Calculated elastic constant C33, elastic constant C44, mean nearest-neighbour distance and elastic constant C12 of crystals that contain nitrogen

Below are the elastic constant C33, elastic constant C44, mean nearest-neighbour distance and elastic constant C12 of 16 crystals that contain nitrogen. The values come from MACE-MPA-0 calculations done in MACE, not from measurement.

```
crystal     structure  C33 (GPa)  C44 (GPa)  mean nearest-neighbour distance (Å)  C12 (GPa)
Ba6GaN5      P6_3/mcm       86.0       10.1                                 2.50         45
YScIn2N4        I-4m2      303.6      108.2                                 2.29         98
In2PN            P3m1      149.6       21.5                                 2.28         62
Hf2NbC2N         P3m1      504.9      183.4                                 2.26        163
ZrTaNb4N6        P3m1      726.7      116.4                                 2.23        256
YSc2Ga2N5         R3m      353.0       77.6                                 2.22        130
Zr2NbW3N6        P3m1      259.9       96.1                                 2.21        290
Ga5AsP2N2       I-4m2      111.0       42.3                                 2.19         43
KTiCuN2         P-4m2      114.8        3.3                                 2.19         74
TiTaCN         P4/mmm      622.2      140.1                                 2.18        250
Ga7As3PN3         R3m      146.6       33.2                                 2.16         53
ZrNbWN3          I4mm      466.4       66.5                                 2.15        324
Ga2In3AsN4        R3m      173.6       37.5                                 2.14         67
TaCrWN3           P-6      595.9       70.9                                 2.03        275
Al3GaInN5         R3m      385.8       74.8                                 1.93        107
AlB4PN4           R3m      561.9      112.4                                 1.61        150
```

The elastic constant C12 ranges from 43 GPa for Ga5AsP2N2 to 324 GPa for ZrNbWN3. The elastic constant C12 and the elastic constant C33 broadly follow each other in this table: where one is higher, the other is mostly higher. Against the tendency, the elastic constant C33 of Zr2NbW3N6 is lower than that of AlB4PN4 (259.9 GPa against 561.9 GPa), even though Zr2NbW3N6 has the higher elastic constant C12 (290 GPa against 150 GPa). The mean elastic constant C12 is 296 GPa among the 3 crystals that contain tungsten and 115 GPa among all others.